### Crystals that contain indium: volume per atom and bulk modulus

This page collects calculated volume per atom and bulk modulus for 7 crystals that contain indium. The calculations used PBEsol in VASP 6.6.1.

```
crystal     structure  volume per atom (Å³)  bulk modulus (GPa)
Sc2AlInO6          R3                 11.00              189.87
AlInO2           I4mm                 15.01              110.35
Ga3InSb2P2       Fmm2                 25.40               60.81
In2TlP3          P3m1                 25.97               62.44
GaIn3Sb2P2       Fmm2                 28.25               54.96
In4SbAsP2          Cm                 28.28               55.87
In6SbAs5         P3m1                 29.29               52.73
```

On the whole, the volume per atom is smaller in crystals whose bulk modulus is higher. In2TlP3 and Ga3InSb2P2 go against this tendency. In2TlP3 has the higher bulk modulus (62.44 GPa against 60.81 GPa), but its volume per atom is larger (25.97 Å³ against 25.40 Å³). The highest bulk modulus in the table belongs to Sc2AlInO6, at 189.87 GPa. The lowest belongs to In6SbAs5, at 52.73 GPa.